**Calculated band gap, formation energy and volume per atom for crystals of space group P-4**

Below are band gap, formation energy and volume per atom for 9 crystals of space group P-4. The values come from PBEsol calculations run in VASP.

| crystal | band gap (eV) | formation energy (eV/atom) | volume per atom (Å³) |
|---|---|---|---|
| TlCuSeS | 0.0 | -0.227 | 23.423 |
| ZnHgSiSe2S2 | 1.1 | -0.473 | 22.747 |
| AlGaAg2Se2S2 | 1.0 | -0.560 | 22.423 |
| InCuSeS | 0.0 | -0.457 | 22.398 |
| AlAgSeS | 1.5 | -0.662 | 22.300 |
| ZnCu2SnSe2S2 | 0.0 | -0.423 | 21.025 |
| GaCuSeS | 0.5 | -0.531 | 19.854 |
| AlCuSeS | 1.4 | -0.714 | 19.644 |
| AlGa3In4N8 | 0.6 | -0.393 | 13.159 |

- The table shows a tendency: a larger band gap goes mostly with a lower formation energy.
- The tendency does not always hold. For AlGa3In4N8, the band gap is larger than for InCuSeS (0.6 eV against 0.0 eV), and still its formation energy is higher (-0.393 eV/atom against -0.457 eV/atom).
- Mean formation energy: -0.582 eV/atom for the 4 crystals that contain aluminium, -0.422 eV/atom for the others.